Take 10 point defects in crystals that contain cobalt. Their maximum atomic spin moment, change in volume per atom, density of states near the Fermi level and distance to the site's neighbours were worked out with PBEsol in Quantum ESPRESSO 7.5, and that is what the table shows.

```
crystal    crystal structure                                              defect  max. spin moment of an atom (μB)  change in volume (%)  DOS within 0.4 eV of the Fermi level (states/eV per atom)  mean distance to neighbours (Å)
Al2CoIr               P4/mmm                                              25% Au                             0.545                 4.527                                                        0.4                            2.610
Al7Co                  P-6m2                          Ni-doped, cell of 32 atoms                             0.000                 0.194                                                        0.5                            2.434
MnCoP                   Pnma                                               25% S                             2.542                -0.191                                                        0.5                            2.328
CoCu2                 I4/mmm                                              25% Fe                             2.552                 0.017                                                        0.8                            2.493
Fe2Co3Ni3              P-4m2                                            16.7% Li                             2.708                 0.063                                                        0.9                            2.473
Co                       hcp  6.25% Ag, −1.2% biaxial strain in the (0001) plane                             1.695                 2.174                                                        0.9                            2.509
Co2B                  I4/mcm                                            6.25% Pd                             1.252                 2.617                                                        1.0                            2.505
Co2Pd                   Immm                                              25% Ni                             1.926                -0.021                                                        1.0                            2.564
YCo2             cubic Laves                                              25% Sr                             1.270                 2.582                                                        1.2                            3.012
YCo5                  P6/mmm                                              10% Fe                             2.493                 0.752                                                        1.3                            2.407
```

Knowing the maximum atomic spin moment of a crystal here doesn't tell you much about its density of states near the Fermi level, since the two aren't related in any obvious way.